We calculated the degree of spin polarisation near the Fermi level, density of states near the Fermi level and maximum atomic spin moment of 8 crystals that contain iron with r2SCAN. The calculations used VASP. The table gives the results. We used structures relaxed with PBE. Mean atomic masses are taken from the formula alone.

```
crystal    structure  degree of spin polarisation (%)  DOS within 0.2 eV of the Fermi level (states/eV per atom)  mean atomic mass (u)  max. spin moment of an atom (μB)
MnFePt6       P4/mmm                                4                                                       0.62                 160.2                               4.1
Fe4Co3            R3                               70                                                       0.87                  57.2                               2.8
MnFeB2          Amm2                               15                                                       0.40                  33.1                               2.5
Fe4Co3Pt        Cmmm                               63                                                       0.71                  74.4                               3.1
Fe4Ni           R-3m                               59                                                       0.63                  56.4                               2.9
MgFeCo2      Heusler                               67                                                       0.90                  49.5                               2.9
GaFe2Co      Heusler                               56                                                       0.69                  60.1                               2.7
TaFePb2S6      Fm-3m                               71                                                       0.28                  84.4                               3.7
```

Crystals with a larger maximum atomic spin moment tend to have a higher mean atomic mass. An exception is MgFeCo2. Its maximum atomic spin moment of 2.9 μB is larger than the 2.7 μB of GaFe2Co. Its mean atomic mass of 49.5 u is lower than the 60.1 u of GaFe2Co. MnFePt6 has the largest maximum atomic spin moment, 4.1 μB. MnFeB2 has the smallest maximum atomic spin moment, 2.5 μB.